The values in the table were obtained from MACE-MPA-0 calculations in MACE 0.3.16 and cover the mean nearest-neighbour distance, bulk modulus and density of 15 crystals that contain ruthenium. Unlike the other columns, the mean atomic mass did not come from the calculations. It followed directly from the formula.

| crystal | structure | mean atomic mass (u) | mean nearest-neighbour distance (Å) | bulk modulus (GPa) | density (g/cm³) |
|---|---|---|---|---|---|
| LaZnRu2 | P6_3/mmc | 101.6 | 2.76 | 121.0 | 9.123 |
| Mn3FeRu12 | Im-3m | 89.6 | 2.66 | 255.2 | 11.042 |
| TiAl2Ru3 | P4/mmm | 67.5 | 2.62 | 204.1 | 8.051 |
| NiRu2 | P4/nmm | 86.9 | 2.59 | 272.6 | 11.039 |
| NbCo3Ru2 | P3m1 | 78.6 | 2.54 | 204.4 | 9.836 |
| Sr2TiRuS6 | I4/m | 51.7 | 2.53 | 83.3 | 4.125 |
| FeCo2Ni2Ru | Pm | 65.4 | 2.50 | 187.9 | 9.287 |
| IrRuSe4 | P2_1/c | 101.5 | 2.49 | 168.3 | 9.202 |
| NiRuSi4 | R-3m | 45.4 | 2.38 | 153.9 | 5.239 |
| NiRu2Si6 | Immm | 47.7 | 2.36 | 174.5 | 5.509 |
| Zr3HfRu2N6 | P-3m1 | 61.5 | 2.23 | 235.3 | 8.716 |
| BaSrZrRuO6 | F-43m | 51.3 | 2.20 | 161.8 | 6.109 |
| Ba4TiRuSn2O12 | I4/mmm | 56.4 | 2.20 | 141.5 | 6.698 |
| LiCuRu2O6 | R32 | 36.9 | 1.91 | 181.1 | 5.992 |
| Mg3RuC4 | Immm | 27.8 | 1.83 | 106.4 | 4.088 |

The bulk modulus and the density mostly rose together: crystals with a higher bulk modulus generally showed a higher density. Against this tendency, NiRu2Si6 had a higher bulk modulus than LaZnRu2 (174.5 GPa against 121.0 GPa) but a density that was lower (5.509 g/cm³ against 9.123 g/cm³). A further deviation appeared when TiAl2Ru3 was compared with IrRuSe4. The density of TiAl2Ru3 came out lower (8.051 g/cm³ against 9.202 g/cm³), although TiAl2Ru3 had the higher bulk modulus (204.1 GPa against 168.3 GPa). In this set, the bulk modulus was highest for NiRu2, with 272.6 GPa, and lowest for Sr2TiRuS6, with 83.3 GPa.